### Band gaps of crystals of space group I-42m

With LDA in VASP, the band gaps were calculated for 8 crystals of space group I-42m. The table collects the results. Before these calculations, the crystal structures had been relaxed with r2SCAN. The column for mean atomic mass comes straight from the formula of each crystal, not from the calculations.

```
crystal     mean atomic mass (u)  band gap (eV)
CdAg2GeTe4                   114          0.000
CdCu2SnSe4                    84          0.000
ZrHf3O8                       63          4.328
ZnGa2SiN4                     36          2.606
ZnGa2SnN4                     47          0.747
CdAg2SnTe4                   120          0.000
ZnCu2GeTe4                    97          0.000
ZnGa2GeN4                     42          1.733
```

A single element is replaced by the next heavier one from the same group in this series, and the band gap drops each time: ZnGa2SiN4 2.606 eV, ZnGa2GeN4 1.733 eV, ZnGa2SnN4 0.747 eV. As a tendency, mean atomic mass drops as band gap grows. Entries with a larger band gap generally show a lower mean atomic mass.

Not every pair follows this. ZrHf3O8 has a larger band gap than ZnGa2GeN4, 4.328 eV against 1.733 eV, yet its mean atomic mass is higher: 63 u against 42 u. The 3 crystals that contain tellurium have a mean band gap of 0.000 eV. For the others, the mean is 1.883 eV.